### Table of band gaps for a set of crystals of four elements

Using VASP with r2SCAN+D3(BJ), we computed the band gaps for a set of 11 crystals of four elements, listed in the table that follows. All calculations start from structures relaxed earlier with PBE+D3(BJ). One column, the mean atomic mass, is simply worked out from the formula rather than calculated.

```json
[
  {"crystal": "InB5PN5 (Cm)", "band gap (eV)": 0.000, "mean atomic mass (u)": 22.5},
  {"crystal": "Ba2CdSnH8 (P4mm)", "band gap (eV)": 0.000, "mean atomic mass (u)": 42.8},
  {"crystal": "LiDyPCl (R3m)", "band gap (eV)": 0.000, "mean atomic mass (u)": 59.0},
  {"crystal": "Sb2As2Te3Se3 (Cm)", "band gap (eV)": 0.215, "mean atomic mass (u)": 101.3},
  {"crystal": "AlB2PN2 (P-6m2)", "band gap (eV)": 0.280, "mean atomic mass (u)": 17.9},
  {"crystal": "Sb6Te6Se2S (Cm)", "band gap (eV)": 0.355, "mean atomic mass (u)": 112.4},
  {"crystal": "ZnPbSeS (P3m1)", "band gap (eV)": 0.494, "mean atomic mass (u)": 95.9},
  {"crystal": "BiAsTeSe2 (R3m)", "band gap (eV)": 0.598, "mean atomic mass (u)": 113.9},
  {"crystal": "Ga2In2Se3S (P3m1)", "band gap (eV)": 0.852, "mean atomic mass (u)": 79.8},
  {"crystal": "AlGa2B3P6 (Amm2)", "band gap (eV)": 0.941, "mean atomic mass (u)": 32.1},
  {"crystal": "K4SrSe2F2 (P4/mmm)", "band gap (eV)": 1.579, "mean atomic mass (u)": 48.9}
]
```

Averaged over the 6 crystals that contain selenium, the band gap is 0.682 eV. For the others it is 0.244 eV. Across this set, knowing the mean atomic mass of a crystal says little about its band gap.